This table summarizes formation energy and net spin moment per atom of 18 crystals of space group Cmcm, as computed at the PBE+U level with VASP.

| crystal | formation energy (eV/atom) | net moment per atom (μB) |
|---|---|---|
| CoWO3F2 | -2.23 | 0.00 |
| Mn2NiBiO6 | -1.49 | 0.50 |
| K3MnCuO4 | -1.60 | 0.44 |
| MnCrO4 | -1.88 | 0.83 |
| Eu3NbB7 | -0.07 | 1.89 |
| KNa2Mn2O4 | -1.70 | 0.78 |
| CrI2O7 | -1.14 | 0.20 |
| EuAl10Au2 | -0.20 | 0.55 |
| Ba3CrF10 | -3.61 | 0.14 |
| EuCd4Pd | -0.34 | 1.20 |
| KNiCuO2 | -0.92 | 0.40 |
| Cs2VOF5 | -3.01 | 0.00 |
| VTl4HgO5 | -1.18 | 0.00 |
| FeMoO3F2 | -2.26 | 0.00 |
| Gd3GaCo3 | -0.28 | 2.92 |
| GdGa10Ni2 | -0.24 | 0.55 |
| V2AlO5 | -2.76 | 0.38 |
| Eu3WC7 | 0.38 | 1.97 |

Crystals with a larger net spin moment per atom tend to have a higher formation energy as well. This does not hold for MnCrO4 and KNiCuO2: MnCrO4 has the larger net spin moment per atom (0.83 μB against 0.40 μB), but its formation energy is lower (-1.88 eV/atom against -0.92 eV/atom). An additional deviation involves V2AlO5 and VTl4HgO5. Despite a larger net spin moment per atom of 0.38 μB against 0.00 μB for VTl4HgO5, V2AlO5 has a formation energy of -2.76 eV/atom, which is lower than the value of -1.18 eV/atom for VTl4HgO5. The 11 crystals that contain oxygen have a mean net spin moment per atom of 0.32 μB, the others 1.32 μB. These results do not establish that every crystal listed can be made, and some are known only from calculations.